Table of formation energy, band gap on the k-point mesh and maximum atomic spin moment for crystals that contain silicon

For 11 crystals that contain silicon, formation energy, band gap on the k-point mesh and maximum atomic spin moment were calculated with PBE+U using VASP. The results are listed below. Gaps under 0.1 eV are given as zero.

| crystal | structure | formation energy (eV/atom) | gap on the k-point mesh (eV) | max. spin moment of an atom (μB) |
|---|---|---|---|---|
| Gd2Pd7Si3 | P6/mmm | -0.731 | 0.00 | 6.9 |
| Gd2Zn6Si3 | P-62m | -0.368 | 0.00 | 6.9 |
| GdNi10Si2 | Immm | -0.381 | 0.00 | 6.9 |
| Eu4SiGeS8 | Pmc2_1 | -1.699 | 1.75 | 6.7 |
| Eu2MnSi2O7 | P-42_1m | -3.178 | 1.63 | 6.7 |
| Eu2AlIr4Si4 | Cmcm | -0.833 | 0.00 | 6.7 |
| EuVSi3 | P6_3/mmc | -0.400 | 0.00 | 6.6 |
| Eu4Rh6RuSi6 | Im-3m | -0.600 | 0.00 | 6.6 |
| Mn2Ag2Si2O7 | Ama2 | -2.170 | 1.33 | 4.6 |
| CaFeSiO4 | Pnma | -2.918 | 3.43 | 3.8 |
| CsVSi2O6 | Pmn2_1 | -2.705 | 2.05 | 1.9 |

Formation energy and band gap on the k-point mesh tend to move in opposite directions: where formation energy is higher, band gap on the k-point mesh is usually smaller. CsVSi2O6 and Eu2MnSi2O7 run against this tendency. CsVSi2O6 has the higher formation energy, -2.705 eV/atom against -3.178 eV/atom, yet its band gap on the k-point mesh is larger: 2.05 eV against 1.63 eV. Gd2Zn6Si3 has the highest formation energy, -0.368 eV/atom, and Eu2MnSi2O7 the lowest, -3.178 eV/atom.